This table holds calculated longitudinal speed of sound, bulk modulus and formation energy for 12 crystals that contain tin. The method was SevenNet-l3i5, run in SevenNet. Mean atomic mass comes from the chemical formula alone. No calculation was needed for it.

```
crystal             mean atomic mass (u)  longitudinal speed of sound (km/s)  bulk modulus (GPa)  formation energy (eV/atom)
HfSi2SnO8 (P-1)                     40.1                                7.47              207.67                      -2.484
HfSiGeSnO8 (Imm2)                   43.8                                7.37              218.15                      -2.240
Hf2SiSnO8 (Pmmn)                    52.6                                6.80              211.32                      -2.732
BaSrTiSnO6 (F-43m)                  48.8                                6.73              152.10                      -2.651
Cd2GeSnO6 (R3)                      51.2                                5.86              151.68                      -1.360
LiInSnO4 (Pmc2_1)                   43.5                                5.44              100.03                      -1.722
ZrHf2SnO8 (Pm)                      57.9                                5.24              140.44                      -2.959
W3SnC (Pm-3m)                      136.4                                4.51              228.51                       0.334
Li2Sn2O5 (Ccc2)                     36.8                                4.31               46.38                      -1.623
Ni3AuSn4 (P2/m)                    106.0                                3.85              103.54                      -0.231
Ge7Sn3 (Imm2)                       86.5                                3.84               54.24                       0.018
ZnSnAs2 (P-4m2)                     83.5                                3.81               50.66                      -0.191
```

Compare the longitudinal speed of sound with the bulk modulus. In most cases the crystal whose longitudinal speed of sound is higher also has the higher bulk modulus. Compare BaSrTiSnO6 and W3SnC. BaSrTiSnO6 has the higher longitudinal speed of sound, 6.73 km/s against 4.51 km/s. But its bulk modulus, 152.10 GPa, is lower than the 228.51 GPa of W3SnC.